The table lists the mean nearest-neighbour distances of 9 crystals of space group Fd-3m, calculated with PET-MAD-S 1.6 in UPET. The mean atomic mass in the table is fixed by the formula of each crystal, so no calculation is needed for it.

```
crystal   mean atomic mass (u)  mean nearest-neighbour distance (Å)
Ti2C                     35.91                                 2.10
In2Ge2O7                 44.26                                 1.94
Sr2Ta2O7                 59.01                                 2.08
Ta2Cd2O7                 63.52                                 2.04
Zr2C                     64.82                                 2.31
La2Hf2O7                 67.89                                 2.15
SnSe2                    92.22                                 2.72
Ga3Te4                  102.80                                 2.74
VW                      117.39                                 2.68
```

The mean nearest-neighbour distance ranges from 1.94 Å for In2Ge2O7 to 2.74 Å for Ga3Te4. The mean atomic mass mostly follows the mean nearest-neighbour distance: crystals with a larger mean nearest-neighbour distance generally show a higher mean atomic mass. An exception can be seen in Ti2C and Ta2Cd2O7. With a mean nearest-neighbour distance of 2.10 Å against 2.04 Å, Ti2C has the larger mean nearest-neighbour distance, and still its mean atomic mass is lower: 35.91 u against 63.52 u for Ta2Cd2O7.